Table of maximum zone-centre phonon frequency without LO shift, Debye temperature, bulk modulus and mean nearest-neighbour distance for crystals of space group Pmmm

We consider 19 crystals of space group Pmmm. Their maximum zone-centre phonon frequency without LO shift, Debye temperature, bulk modulus and mean nearest-neighbour distance were calculated with MACE at the MACE-MPA-0 level and are listed below.

| crystal | max. phonon at Γ, no LO shift (cm⁻¹) | elastic Debye temperature (K) | bulk modulus (GPa) | mean nearest-neighbour distance (Å) |
|---|---|---|---|---|
| YSc5N6 | 631 | 824 | 181 | 2.2657 |
| ZrHfTi2N4 | 579 | 606 | 261 | 2.1953 |
| Sr2ScMnO5F | 672 | 586 | 122 | 2.1160 |
| BaSrTiSnO6 | 705 | 532 | 149 | 2.1722 |
| CoNiRu2 | 214 | 504 | 264 | 2.5859 |
| NbVSi2 | 390 | 481 | 181 | 2.5495 |
| MnFeNi5Pt | 277 | 449 | 202 | 2.5096 |
| MnFe2Ni7Pt2 | 263 | 440 | 208 | 2.5467 |
| CoNi2Cu3 | 256 | 430 | 170 | 2.4950 |
| TiAlCoCu | 336 | 426 | 149 | 2.5236 |
| AlFe2Cu | 325 | 419 | 143 | 2.5117 |
| TaCoIrRu | 196 | 418 | 298 | 2.6967 |
| Fe2CoNi3Pt2 | 237 | 410 | 208 | 2.5992 |
| CoNiCu2 | 249 | 410 | 157 | 2.4858 |
| Co2PdPt | 203 | 386 | 198 | 2.6560 |
| MnCoPd2 | 201 | 374 | 156 | 2.6816 |
| Fe3Ni5Pt4 | 242 | 373 | 213 | 2.6005 |
| MnCoPdPt | 210 | 354 | 176 | 2.6889 |
| AlCu2Au | 253 | 249 | 124 | 2.5968 |

The highest Debye temperature is found for YSc5N6 and the lowest for AlCu2Au. A tendency can be seen in the table: a larger mean nearest-neighbour distance mostly comes with a lower Debye temperature. CoNiRu2 and CoNiCu2 form an exception: with mean nearest-neighbour distance values of 2.5859 Å and 2.4858 Å, the Debye temperature of CoNiRu2 (504 K) is higher than that of CoNiCu2 (410 K). A mean Debye temperature of 365 K is found for the 3 crystals that contain aluminium, compared with 474 K for the rest. With mean nearest-neighbour distance values of 2.5859 Å and 2.5968 Å, CoNiRu2 and AlCu2Au are close in this respect. Their Debye temperatures, 504 K and 249 K, are not. Calculations such as these say nothing about whether each crystal can be made, and some of the crystals exist only on paper.